The table below gives the estimated Vickers hardness, longitudinal speed of sound and lattice parameter a of 9 crystals of space group Fmm2 that contain phosphorus. All values come from PET-OMat-S calculations carried out in UPET 0.3.1.

| crystal | estimated Vickers hardness (GPa) | longitudinal speed of sound (km/s) | a (Å) |
|---|---|---|---|
| Al2GaIn5Sb2P6 | 4.50 | 4.69 | 8.36 |
| Al4Sb2AsP | 5.23 | 5.37 | 8.37 |
| Al2Ga5InSb2P6 | 5.73 | 5.26 | 8.11 |
| Al2Ga2As3P | 6.22 | 5.48 | 8.05 |
| Ga2B2Sb3P | 6.29 | 4.88 | 7.75 |
| Al2Ga2AsP3 | 6.92 | 6.24 | 7.87 |
| Al3BAs2P2 | 8.31 | 7.06 | 7.62 |
| Ga2B2SbP3 | 8.68 | 6.21 | 7.17 |
| AlB3As2P2 | 13.28 | 7.92 | 6.98 |

Among these crystals, AlB3As2P2 has the highest longitudinal speed of sound, 7.92 km/s, and Al2GaIn5Sb2P6 the lowest, 4.69 km/s. On the whole, the longitudinal speed of sound grows with the estimated Vickers hardness, although the trend admits exceptions. Ga2B2Sb3P and Al4Sb2AsP depart from the trend. With an estimated Vickers hardness of 6.29 GPa, Ga2B2Sb3P exceeds Al4Sb2AsP (5.23 GPa), yet the longitudinal speed of sound of Ga2B2Sb3P, 4.88 km/s, is lower than that of Al4Sb2AsP, 5.37 km/s. If we separate the 5 crystals that contain antimony from the rest, their mean longitudinal speed of sound is 5.28 km/s, against 6.67 km/s for the remainder.